### Calculated gap between filled and empty levels and maximum atomic spin moment of point defects in crystals that contain cadmium

Using VASP, we computed the gap between filled and empty levels and maximum atomic spin moment of 9 point defects in crystals that contain cadmium at the HSE06 level. The results are listed in the table. All calculations were performed on structures that had previously been relaxed with r2SCAN.

| crystal | crystal structure | defect | gap between filled and empty levels (eV) | max. spin moment of an atom (μB) |
|---|---|---|---|---|
| Cr2CdSe4 | spinel | Cd-on-Cr antisite, cell of 28 atoms | 0.000 | 3.181 |
| MgCdSe2 | P3m1 | Mg vacancy, cell of 35 atoms | 0.243 | 0.248 |
| CdSiP2 | I-42d | Sn-doped, cell of 32 atoms | 0.000 | 0.000 |
| RbCdF3 | cubic perovskite | Cd vacancy, cell of 39 atoms | 0.020 | 0.158 |
| Mg2CdSe3 | Cc | P-doped, cell of 36 atoms | 1.093 | 0.310 |
| Cd6SnO8 | Fm-3m | O interstitial, cell of 31 atoms | 1.300 | 0.000 |
| CdTe | zinc blende | 12.5% Si | 0.000 | 0.384 |
| MgZnCd2S4 | P3m1 | Zn vacancy, cell of 31 atoms | 0.635 | 0.384 |
| CdGeO3 | R-3 | 25% Sb | 0.000 | 0.152 |

Across the crystals listed, the maximum atomic spin moment gives no reliable indication of the gap between filled and empty levels.